**Distance to the site's neighbours and change in volume per atom across point defects in crystals that contain indium**

For 12 point defects in crystals that contain indium, I give the distance to the site's neighbours and change in volume per atom below. These are calculated values, obtained with PET-OMat-S as implemented in UPET 0.3.1.

\begin{tabular}{lrrrr}
\hline
crystal & crystal structure & defect & mean distance to neighbours (Å) & change in volume (\%) \\
\hline
CaIn2Si2 & P4mm & 12.5\% Mg & 3.02 & -1.18 \\
Al2InN3 & Cmc2\_1 & Cd-doped, cell of 24 atoms & 2.22 & 0.47 \\
In4Sb3P & P-43m & 6.25\% Zn & 2.63 & -1.62 \\
InAg3O2 & R-3m & Hg-doped, cell of 24 atoms & 2.76 & 0.03 \\
Ga3InSb2As2 & P3m1 & 12.5\% Sn, +1.6\% biaxial strain in the (0001) plane & 2.66 & 0.66 \\
LiInTe2 & I-42d & Na-doped, cell of 32 atoms & 3.00 & 2.18 \\
Al3Ga2InAs6 & Cm & Sb-doped, cell of 24 atoms & 2.66 & 1.97 \\
GaInCu2O4 & P-6m2 & F-doped, cell of 48 atoms & 1.91 & 0.84 \\
InGaZnO4 & R3m & As-doped, cell of 28 atoms & 2.24 & 0.32 \\
ScInN2 & C2/m & O-doped, cell of 32 atoms & 2.36 & 0.31 \\
Al2In2As3P & Fmm2 & 10\% Hg & 2.63 & -0.04 \\
GaIn3P4 & Pmm2 & Pb-doped, +1.5\% biaxial strain in the (001) plane, cell of 32 atoms & 2.67 & 0.67 \\
\hline
\end{tabular}

For distance to the site's neighbours, the range runs from 1.91 Å for F-doped GaInCu2O4 up to 3.02 Å for CaIn2Si2 with 12.5% Mg. There is no evident trend connecting the distance to the site's neighbours with the change in volume per atom in these data.